Calculated mean nearest-neighbour distance, surface energy, minimum direct gap and ionisation energy of films with (11-20) faces

Calculations with r2SCAN+D4 in the unnamed plane-wave code yielded the mean nearest-neighbour distance, surface energy, minimum direct gap and ionisation energy of 9 films with (11-20) faces, which are listed below.

| crystal | crystal structure | film | mean nearest-neighbour distance (Å) | surface energy (J/m²) | minimum direct gap (eV) | ionisation energy (eV) |
|---|---|---|---|---|---|---|
| AlN(11-20) | wurtzite | 9.4 Å | 1.836 | 2.7 | 3.60 | 6.0 |
| MgCdS2(11-20) | P3m1 | 6.0 Å | 2.418 | 0.6 | 3.06 | 6.4 |
| Li4CuAgSb2(11-20) | R3m | 6.9 Å | 2.604 | 0.7 | 0.24 | 3.5 |
| ZnHgO2(11-20) | P3m1 | 5.1 Å | 1.903 | 0.6 | 1.96 | 6.3 |
| LaAlO3(11-20) | R-3c | 10.7 Å | 1.968 | 1.7 | 4.28 | 6.4 |
| MgO(11-20) | wurtzite | 16.5 Å | 1.946 | 1.6 | 3.87 | 5.9 |
| In5Sb2P3(11-20) | R3m | 4.3 Å | 2.580 | 0.5 | 1.90 | 5.3 |
| CaCu2S2(11-20) | P-3m1 | 15.4 Å | 2.402 | 0.8 | 1.60 | 4.0 |
| Cd2PCl(11-20) | R3m | 4.3 Å | 2.465 | 0.3 | 2.70 | 5.9 |

There is a tendency for the ionisation energy to increase along with the minimum direct gap: crystals with a larger minimum direct gap mostly have a higher ionisation energy. An exception is MgO(11-20): its minimum direct gap (3.87 eV) is larger than that of ZnHgO2(11-20) (1.96 eV), yet its ionisation energy (5.9 eV) is lower than that of ZnHgO2(11-20) (6.3 eV). The mean ionisation energy is 6.2 eV for the 3 crystals that contain oxygen and 5.2 eV for the rest of the set.